The table gives calculated volume per atom and elastic constant C13 for 8 crystals that contain barium. The calculations were done in UPET at the PET-OMat-S level.

| crystal | structure | volume per atom (Å³) | C13 (GPa) |
|---|---|---|---|
| BaZrFe2O6 | P4/mmm | 12.08 | 82.13 |
| BaSrMg4 | P6_3mc | 32.41 | 13.68 |
| Ba2CuSe3 | P-6 | 40.49 | 8.69 |
| Ba3NiP2O | P4/mmm | 30.08 | 16.92 |
| BaRu2Sb2S | P4/mmm | 23.44 | 42.17 |
| Ba4HgSnS6 | P-3m1 | 30.00 | 33.04 |
| Ba2CuS3 | P-6 | 35.60 | 4.27 |
| BaPb2S3 | P-3m1 | 29.23 | 35.50 |

Most of the time, the crystals whose volume per atom is larger are the ones whose elastic constant C13 is lower. One case that goes against this is Ba2CuSe3 compared with Ba2CuS3. With a volume per atom of 40.49 Å³ against 35.60 Å³, Ba2CuSe3 has the larger volume per atom, but its elastic constant C13 of 8.69 GPa is higher than the 4.27 GPa of Ba2CuS3. Of all the crystals in the table, Ba2CuSe3 has the largest volume per atom (40.49 Å³) and BaZrFe2O6 the smallest (12.08 Å³).